## Table of computed change in volume per atom, distance to the site's neighbours and density of states near the Fermi level for lead-doped crystals

Listed below are 13 lead-doped crystals together with their change in volume per atom, distance to the site's neighbours and density of states near the Fermi level. These quantities were computed with PBE, and the calculations were run in VASP 6.6.1.

| crystal | crystal structure | defect | change in volume (%) | mean distance to neighbours (Å) | DOS within 0.4 eV of the Fermi level (states/eV per atom) |
|---|---|---|---|---|---|
| Zr2Ti3N5 | C2/m | Pb-doped, cell of 30 atoms | 4.81 | 2.4225 | 0.39 |
| NbMoN2 | P6_3/mmc | Pb-doped, cell of 32 atoms | 3.06 | 2.5021 | 0.31 |
| CdPt5As | P4/mmm | Pb-doped, cell of 28 atoms | 2.79 | 2.7050 | 0.50 |
| TaNbWP3 | P3m1 | Pb-doped, cell of 24 atoms | 3.74 | 2.7212 | 0.44 |
| CaAl2Si2 | P-3m1 | Pb-doped, cell of 30 atoms | 2.36 | 2.7342 | 0.16 |
| Cr2Al | I4/mmm | Pb-doped, cell of 27 atoms | 2.58 | 2.8188 | 0.80 |
| Ta2Ag2Te3S3 | Amm2 | Pb-doped, cell of 30 atoms | 2.92 | 2.8228 | 0.24 |
| GaInPt | half-Heusler | Pb-doped, cell of 24 atoms | 2.98 | 2.8344 | 0.44 |
| ScInCu2 | Heusler | Pb-doped, cell of 32 atoms | 0.83 | 2.8589 | 0.34 |
| Nb3Ga | Pm-3n | Pb-doped, cell of 32 atoms | 1.59 | 2.9983 | 1.25 |
| NaLiPt4 | F-43m | Pb-doped, cell of 24 atoms | 1.22 | 3.1948 | 0.38 |
| CuBiTeO | P4/nmm | Pb-doped, cell of 32 atoms | 7.75 | 3.2224 | 0.17 |
| InBi | P4/nmm | Pb-doped, cell of 32 atoms | 0.49 | 3.4049 | 0.40 |

Within this table, the change in volume per atom and the density of states near the Fermi level show no clear relation to each other. The 3 crystals that contain niobium have a mean density of states near the Fermi level of 0.67 states/eV per atom, while the remaining crystals have a mean of 0.38 states/eV per atom. The values of the density of states near the Fermi level span the interval between 0.16 states/eV per atom, found for Pb-doped CaAl2Si2, and 1.25 states/eV per atom, found for Pb-doped Nb3Ga.